Calculated mean nearest-neighbour distance, density, formation energy and density of states near the Fermi level for crystals that contain vanadium

This table holds the mean nearest-neighbour distance, density, formation energy and density of states near the Fermi level of 16 crystals that contain vanadium. The numbers come from PBEsol calculations run in GPAW.

| crystal | mean nearest-neighbour distance (Å) | density (g/cm³) | formation energy (eV/atom) | DOS within 0.2 eV of the Fermi level (states/eV per atom) |
|---|---|---|---|---|
| Li4VH4 (I4/m) | 1.9162 | 1.63 | -0.1839 | 0.049 |
| Ba2NbVO6 (P4/mmm) | 2.1502 | 6.61 | -2.8758 | 0.286 |
| HfTaVC2 (R3m) | 2.1494 | 11.73 | -0.5958 | 0.401 |
| VMoH (Cm) | 1.7799 | 7.96 | -0.1409 | 0.404 |
| V2Si3C5 (P3m1) | 1.8977 | 3.79 | 0.0577 | 0.434 |
| Ta2VP3 (P-6) | 2.4027 | 8.41 | -0.3502 | 0.486 |
| NbV2Si6 (C222) | 2.4926 | 5.07 | -0.5855 | 0.490 |
| VSi2 (Fddd) | 2.4603 | 4.72 | -0.5555 | 0.494 |
| V6CN2 (P312) | 1.9812 | 6.14 | -0.9061 | 0.516 |
| ZrTi2VSi4 (Pmm2) | 2.5604 | 4.84 | -0.5270 | 0.569 |
| Ti2V2CN (I-4m2) | 1.9820 | 5.25 | -0.8498 | 0.611 |
| V2MnCo (P4/mmm) | 2.4628 | 7.71 | -0.1966 | 0.845 |
| VGa2 (P6_422) | 2.5701 | 7.14 | -0.0716 | 0.876 |
| Li3VTe4 (Pm-3m) | 2.9422 | 4.74 | 0.0773 | 0.930 |
| Zr2V3Fe (R-3m) | 2.6268 | 7.04 | -0.1633 | 0.960 |
| TaVTe2 (R-3m) | 2.7563 | 10.55 | 0.1932 | 1.231 |

Plot density against density of states near the Fermi level for these crystals. The points show no clear pattern. 3 crystals in the table contain tantalum. Their mean density is 10.23 g/cm³. For the others, the mean is 5.59 g/cm³. The density is highest for HfTaVC2 (11.73 g/cm³) and lowest for Li4VH4 (1.63 g/cm³).

Whether all of these crystals can be made is not clear from these calculations. Some of them exist only on paper.